For each of 6 crystals of space group P3m1 that contain tin, the following table gives the density and density of states near the Fermi level as calculated with r2SCAN+rVV10 in VASP.

| crystal | density (g/cm³) | DOS within 0.2 eV of the Fermi level (states/eV per atom) |
|---|---|---|
| MoSnTe4 | 6.842 | 0.5 |
| ReSnSe2S2 | 6.736 | 0.4 |
| Sn2Se3S | 5.754 | 0.3 |
| MoSnSe4 | 6.214 | 0.2 |
| MoSnS4 | 4.610 | 0.2 |
| Si7Sn | 3.026 | 0.1 |

Among these crystals, MoSnTe4 has the highest density, 6.842 g/cm³, and Si7Sn the lowest density, 3.026 g/cm³. In most cases, a higher density goes together with a higher density of states near the Fermi level. One deviation concerns MoSnSe4 and Sn2Se3S, where the density is higher for MoSnSe4 (6.214 g/cm³, compared with 5.754 g/cm³ for Sn2Se3S) but the density of states near the Fermi level of MoSnSe4 (0.2 states/eV per atom) is lower than that of Sn2Se3S (0.3 states/eV per atom). Splitting the table into the 3 crystals that contain selenium and the rest gives mean values of density of 6.235 g/cm³ and 4.826 g/cm³, respectively.